For 8 crystals of space group Pm that contain arsenic, we calculated the minimum optical phonon frequency and band gap with PBEsol in VASP, and the results are collected below.

<table>
<tr><th>crystal</th><th>min. optical phonon at Γ (cm⁻¹)</th><th>band gap (eV)</th></tr>
<tr><td>In3SbAsP</td><td>28.4</td><td>0.00</td></tr>
<tr><td>Ga2Sb2AsP3</td><td>42.5</td><td>0.00</td></tr>
<tr><td>AlSb3As3P</td><td>48.4</td><td>0.00</td></tr>
<tr><td>Mg4CdPdAs4</td><td>40.8</td><td>0.00</td></tr>
<tr><td>AlIn3As3P</td><td>50.1</td><td>0.31</td></tr>
<tr><td>Al2Ga2SbAs3</td><td>58.1</td><td>0.54</td></tr>
<tr><td>Al3InAs4</td><td>44.5</td><td>1.14</td></tr>
<tr><td>Al4As3P</td><td>68.9</td><td>1.55</td></tr>
</table>

Of the crystals in the table, 5 contain aluminium. Their mean band gap is 0.71 eV, while that of the others is 0.00 eV. Broadly speaking, crystals whose minimum optical phonon frequency is higher mostly have a larger band gap too. One exception is AlIn3As3P against Al3InAs4: AlIn3As3P has the higher minimum optical phonon frequency (50.1 cm⁻¹ against 44.5 cm⁻¹), yet its band gap is smaller, at 0.31 eV compared with 1.14 eV. It should be kept in mind that this sort of calculation does not establish whether the crystals can be made, and some are purely hypothetical.